For 6 crystals that contain aluminium we compute the band gaps with r2SCAN+rVV10 in VASP. The table gives the values. The structures come from a prior relaxation with rev-vdW-DF2. We compute the mean atomic mass from the formula rather than from the simulations.

| crystal | structure | mean atomic mass (u) | band gap (eV) |
|---|---|---|---|
| Al2Ge2Se2S3 | P3m1 | 50 | 0.0 |
| Al2SbBr | P-6m2 | 64 | 0.0 |
| AlB5P3N3 | P3m1 | 18 | 0.0 |
| AlB3P2N2 | Cm | 19 | 1.0 |
| Al2BN3 | Amm2 | 18 | 3.1 |
| AlB5N6 | P-62m | 14 | 4.4 |

In most cases a higher mean atomic mass comes with a smaller band gap. A case that does not fit is the comparison of AlB3P2N2 (mean atomic mass 19 u, band gap 1.0 eV) with AlB5P3N3 (mean atomic mass 18 u, band gap 0.0 eV), where the higher mean atomic mass is accompanied by a larger band gap.